Volume per atom and band gap for crystals of space group I-42d

This table collects calculated volume per atom and band gap for 9 crystals of space group I-42d, obtained with PBE as implemented in SIESTA 5.4.2.

```
crystal	volume per atom (Å³)	band gap (eV)
CO2	7.8	7.52
SiS2	23.0	3.06
Si2GeN4	10.5	2.99
Zn2SiO4	11.8	2.79
AlAgS2	21.8	2.06
Zr2HfN4	15.9	1.48
AlAgTe2	31.5	1.16
InAgS2	25.7	0.43
Ga2BiSb	32.3	0.00
```

The band gap ranges from 0.00 eV for Ga2BiSb to 7.52 eV for CO2. Crystals with a larger volume per atom mostly have a smaller band gap. For SiS2 and Zn2SiO4, the tendency is reversed. Although SiS2 has the larger volume per atom (23.0 Å³ against 11.8 Å³), its band gap of 3.06 eV is larger than that of Zn2SiO4, 2.79 eV.